# Calculated bulk modulus and density of crystals of the Cu3Au type that contain silver

Below are 11 crystals of the Cu3Au type that contain silver with their bulk modulus and density. The values come from PBEsol calculations run in Quantum ESPRESSO 7.5.

<table>
<tr><th>crystal</th><th>bulk modulus (GPa)</th><th>density (g/cm³)</th></tr>
<tr><td>Ca3Ag</td><td>24.8</td><td>3.1</td></tr>
<tr><td>Li3Ag</td><td>27.4</td><td>3.3</td></tr>
<tr><td>Al3Ag</td><td>91.9</td><td>4.8</td></tr>
<tr><td>CaAg3</td><td>68.2</td><td>7.7</td></tr>
<tr><td>InAg3</td><td>104.6</td><td>10.3</td></tr>
<tr><td>Ag3Rh</td><td>150.3</td><td>11.2</td></tr>
<tr><td>AgRh3</td><td>237.0</td><td>12.1</td></tr>
<tr><td>TaAg3</td><td>147.3</td><td>12.2</td></tr>
<tr><td>Ag3Au</td><td>134.5</td><td>13.0</td></tr>
<tr><td>Ag3Pt</td><td>152.2</td><td>13.3</td></tr>
<tr><td>AgIr3</td><td>300.5</td><td>19.5</td></tr>
</table>

Crystals with a higher bulk modulus tend to have a higher density as well. Not every crystal fits. Ag3Rh has the higher bulk modulus (150.3 GPa, against 134.5 GPa for Ag3Au) but the lower density (11.2 g/cm³, against 13.0 g/cm³). The bulk modulus is highest for AgIr3, at 300.5 GPa, and lowest for Ca3Ag, at 24.8 GPa.